# Crystals of space group P-43m that contain sulfur: volume per atom and band gap

The table lists volume per atom and band gap for 6 crystals of space group P-43m that contain sulfur. All values were obtained from PBE calculations in VASP 6.6.1.

\begin{tabular}{lrr}
\hline
crystal & volume per atom (Å³) & band gap (eV) \\
\hline
Be3NiS4 & 15.0 & 0.00 \\
SbP3S4 & 31.6 & 0.00 \\
Ge3PS4 & 33.7 & 0.00 \\
BeCd3S4 & 22.8 & 1.65 \\
Be4Te3S & 20.5 & 1.89 \\
TaVTl6S8 & 29.2 & 2.01 \\
\hline
\end{tabular}

In this set, volume per atom and band gap appear unrelated. On average, volume per atom is 19.4 Å³ for the 3 crystals that contain beryllium and 31.5 Å³ for the rest. Across the set, volume per atom spans 15.0 Å³ (Be3NiS4) to 33.7 Å³ (Ge3PS4).